## Basal-plane Drude plasma energy, minimum optical phonon frequency and basal-plane product of resistivity and mean free path computed for crystals that contain tantalum

For 9 crystals that contain tantalum, basal-plane Drude plasma energy, minimum optical phonon frequency and basal-plane product of resistivity and mean free path were computed at the r2SCAN level with the unnamed plane-wave code, as listed below.

```
crystal,basal-plane Drude plasma energy (eV),min. optical phonon at Γ (cm⁻¹),basal-plane product of resistivity and mean free path (×10⁻¹⁶ Ω m²)
TaNb3 (P4/mmm),8.418,99.6,4.5
TiTaW2 (P4mm),6.863,108.2,5.4
TiTaN2 (P-3m1),5.381,190.0,8.1
TaW2Mo (P4mm),7.122,119.5,8.9
TaMoN (P4/nmm),4.957,113.7,10.2
Zr2TaC2N (P-3m1),6.131,128.2,10.4
ZrTa2C3 (P-3m1),6.251,96.2,10.6
TaAlCoRu (P4mm),4.216,144.0,10.9
Ta2Mo2CN (I-4m2),4.391,147.1,12.5
```

Of all entries, TiTaN2 reaches the highest minimum optical phonon frequency (190.0 cm⁻¹), while ZrTa2C3 has the lowest (96.2 cm⁻¹). A higher basal-plane Drude plasma energy tends to go with a lower minimum optical phonon frequency in this set. The trend breaks for TiTaN2 and TaAlCoRu. Although the basal-plane Drude plasma energy of TiTaN2 is higher, at 5.381 eV against 4.216 eV, its minimum optical phonon frequency of 190.0 cm⁻¹ is higher than the 144.0 cm⁻¹ of TaAlCoRu.